Survey of lattice parameter a and formation energy across crystals of space group P-62m that contain nitrogen

The table below gives the lattice parameter a and formation energy of 18 crystals of space group P-62m that contain nitrogen, calculated with PBEsol in Quantum ESPRESSO.

| crystal | a (Å) | formation energy (eV/atom) |
|---|---|---|
| TaW2N3 | 4.979 | −0.6567 |
| NbV2N3 | 4.981 | −1.2518 |
| Ta4V2C3N3 | 5.035 | −0.7799 |
| Ta4Ru2C3N3 | 5.063 | −0.4912 |
| Ta2VN3 | 5.077 | −1.3480 |
| TiTaWN3 | 5.098 | −1.2370 |
| Hf3W2MoN6 | 5.113 | −1.0159 |
| Ta2RuN3 | 5.118 | −0.8941 |
| Ti2Ta4C3N3 | 5.129 | −0.8331 |
| Ta5VN6 | 5.132 | −1.3426 |
| Hf3WMo2N6 | 5.138 | −1.0311 |
| Ta2MoN3 | 5.144 | −1.0928 |
| Ta2WN3 | 5.155 | −1.0417 |
| TaN | 5.174 | −1.3939 |
| Ta5NbN6 | 5.180 | −1.3733 |
| HfTa5N6 | 5.201 | −1.4332 |
| Sr2H3NO6 | 6.570 | −1.6762 |
| Ba2H3NO6 | 6.915 | −1.6413 |

On balance, a larger lattice parameter a goes with a lower formation energy in this set. Ti2Ta4C3N3 and NbV2N3 illustrate an exception: the lattice parameter a of Ti2Ta4C3N3 (5.129 Å) is larger than that of NbV2N3 (4.981 Å), but the formation energy of Ti2Ta4C3N3 (−0.8331 eV/atom) is higher than that of NbV2N3 (−1.2518 eV/atom). Averaged over the 13 crystals that contain tantalum, the lattice parameter a is 5.114 Å. For the remaining crystals the average is 5.743 Å.